### Summary of density of states near the Fermi level, formation energy and mean nearest-neighbour distance across crystals of two elements

Below are 8 crystals of two elements with their density of states near the Fermi level, formation energy and mean nearest-neighbour distance. All values were calculated with AM05 in SIESTA 5.4.2.

```
crystal   structure  DOS within 0.2 eV of the Fermi level (states/eV per atom)  formation energy (eV/atom)  mean nearest-neighbour distance (Å)
Ba3N       P6_3/mcm                                                      0.593                      -0.456                                2.682
YCu       CsCl type                                                      0.576                      -0.171                                2.949
NbMo      CsCl type                                                      0.579                      -0.124                                2.768
NbMo3          P2/m                                                      0.489                      -0.075                                2.728
WMo       CsCl type                                                      0.531                      -0.015                                2.723
Al3Ag        I4/mmm                                                      0.334                       0.016                                2.844
NiCu3    Cu3Au type                                                      0.525                       0.027                                2.491
AlGa4        P4/nbm                                                      0.392                       0.047                                2.644
```

AlGa4 has the highest formation energy in the table, at 0.047 eV/atom, and Ba3N the lowest, at -0.456 eV/atom. In most cases a higher formation energy goes with a lower density of states near the Fermi level, although there are exceptions. There are exceptions, such as NbMo compared with YCu. The formation energy is higher for NbMo, at -0.124 eV/atom rather than -0.171 eV/atom, and yet the density of states near the Fermi level is higher, at 0.579 states/eV per atom rather than 0.576 states/eV per atom.